**Results on substitution energy and gap between filled and empty levels for zinc-doped crystals that contain selenium**

Below are the substitution energy and gap between filled and empty levels of 9 zinc-doped crystals that contain selenium. All values come from PBEsol calculations run in Quantum ESPRESSO.

| crystal | crystal structure | defect | substitution energy (eV) | gap between filled and empty levels (eV) |
|---|---|---|---|---|
| MgCd5TeSe5 | Cm | Zn-doped, cell of 36 atoms | -0.08 | 0.5 |
| Mg2Cd4TeSe5 | P3m1 | Zn-doped, cell of 48 atoms | 1.25 | 0.2 |
| CdPbSeS | R3m | Zn-doped, cell of 28 atoms | 0.25 | 0.4 |
| Cs2CdSe2O6 | R-3m | Zn-doped, cell of 44 atoms | -0.13 | 3.8 |
| GaAgSeS | P-4 | Zn-doped, cell of 32 atoms | 0.76 | 0.0 |
| Mg3Te2Se | Imm2 | Zn-doped, cell of 30 atoms | 0.99 | 2.0 |
| InCuSe2 | I-42d | Zn-doped, cell of 32 atoms | 0.02 | 0.0 |
| Hg2TeSe | R3m | Zn-doped, cell of 28 atoms | -0.69 | 0.0 |
| Cd2SeS | P3m1 | Zn-doped, cell of 32 atoms | -0.25 | 0.6 |

Across these crystals, gap between filled and empty levels does not follow substitution energy in any obvious way.